# A table of minimum direct gap and mean nearest-neighbour distance for single layers

In this section we turn to 6 single layers, whose minimum direct gap and mean nearest-neighbour distance were calculated with r2SCAN+D3(BJ) using GPAW 26.7.0 and are set out in the table below.

| crystal | minimum direct gap (eV) | mean nearest-neighbour distance (Å) |
|---|---|---|
| HgGeTe2 | 0.4 | 2.7134 |
| Ga2TeS | 1.4 | 2.4642 |
| HfSe2 | 1.8 | 2.6698 |
| Ga6TeSe5 | 2.3 | 2.4605 |
| Si3GeC2O4 | 2.9 | 1.7238 |
| SnF4 | 5.4 | 1.9381 |

The mean nearest-neighbour distance and the minimum direct gap tend to run in opposite directions: where the mean nearest-neighbour distance is larger, the minimum direct gap is mostly smaller. Compare HfSe2 and Ga2TeS. Although the mean nearest-neighbour distance of HfSe2 is larger (2.6698 Å against 2.4642 Å), its minimum direct gap (1.8 eV) is larger than the 1.4 eV of Ga2TeS. Among these crystals the minimum direct gap is largest for SnF4, at 5.4 eV, and smallest for HgGeTe2, at 0.4 eV. Among the 3 crystals that contain tellurium, the minimum direct gap is 1.4 eV on average, while the remaining crystals give a mean of 3.4 eV.